For 13 films with (010) faces, the mean nearest-neighbour distance, minimum direct gap and electron affinity were calculated in VASP with r2SCAN. The results are tabulated here.

\begin{tabular}{lrrrrr}
\hline
crystal & crystal structure & film & mean nearest-neighbour distance (Å) & minimum direct gap (eV) & electron affinity (eV) \\
\hline
BiSeI(010) & Pnma & 8.5 Å & 2.77 & 2.2 & 3.9 \\
Mg3ZnCd2Te6(010) & Cm & 20.4 Å & 2.73 & 2.1 & 3.6 \\
BaSnS2(010) & P2\_1/c & 18.1 Å & 2.70 & 2.3 & 1.8 \\
Cd5HgS6(010) & Cm & 18.9 Å & 2.52 & 1.5 & 4.6 \\
Zn5Te4Se(010) & Cm & 4.2 Å & 2.50 & 2.9 & 2.8 \\
Al2GaAs3(010) & Imm2 & 6.1 Å & 2.44 & 1.0 & 4.8 \\
Sc2AlIn3N6(010) & C2/m & 14.4 Å & 2.15 & 0.6 & 3.3 \\
ZrHfO4(010) & Pmmn & 7.1 Å & 2.01 & 4.1 & 2.1 \\
CaAl2O4(010) & P2\_1/m & 5.7 Å & 1.93 & 4.4 & 1.2 \\
InAlN2(010) & Pna2\_1 & 13.3 Å & 1.92 & 1.7 & 4.0 \\
TiSiO4(010) & Cmmm & 15.7 Å & 1.82 & 1.3 & 6.5 \\
KSeCN(010) & Pbcm & 13.4 Å & 1.76 & 4.2 & 1.7 \\
CaC2(010) & C2/c & 6.1 Å & 1.66 & 2.2 & 2.9 \\
\hline
\end{tabular}

TiSiO4(010) has the largest electron affinity in the table (6.5 eV), and CaAl2O4(010) has the smallest electron affinity (1.2 eV). A larger minimum direct gap mostly goes with a smaller electron affinity in this table. Compare Cd5HgS6(010) and Sc2AlIn3N6(010): minimum direct gap 1.5 eV against 0.6 eV, electron affinity 4.6 eV against 3.3 eV. Despite the larger minimum direct gap, Cd5HgS6(010) has the larger electron affinity.